# Table of effective hole mass and effective electron mass for crystals that contain gallium

The effective hole mass and effective electron mass of 11 crystals that contain gallium follow. They were calculated with GPAW, using PBE+D3. A relaxation with PBE preceded these calculations. The mean atomic mass is not a calculated result. It follows from the formula.

```
crystal,structure,hole mass (mₑ),mean atomic mass (u),electron mass (mₑ)
Ga3AlN4,Pm,0.5,36.5,0.200
AlGa3In2P6,C2,0.2,54.3,0.105
Ga3InN4,Pm,0.3,47.5,0.107
Ga2AsP,P-4m2,0.1,61.3,0.056
AlGaIn6P8,P1,0.2,64.6,0.079
Al3Ga2InSb6,C2,0.1,88.8,0.028
AlGa3O6,Cm,3.4,33.2,0.262
Ga3InP4,Pm,0.2,56.0,0.113
Al2Ga3InN6,P3m1,0.7,38.5,0.190
AlGaTlP3,Imm2,0.2,65.7,0.074
Ga2InN3,P6_3mc,0.2,49.4,0.078
```

The effective electron mass ranges from 0.028 mₑ for Al3Ga2InSb6 to 0.262 mₑ for AlGa3O6. There is a positive tendency. Where the effective hole mass is larger, the effective electron mass is mostly larger too. Compare Ga3InN4 and Ga3InP4. The effective hole mass of Ga3InN4 is larger: 0.3 mₑ against 0.2 mₑ. But its effective electron mass is smaller: 0.107 mₑ against 0.113 mₑ.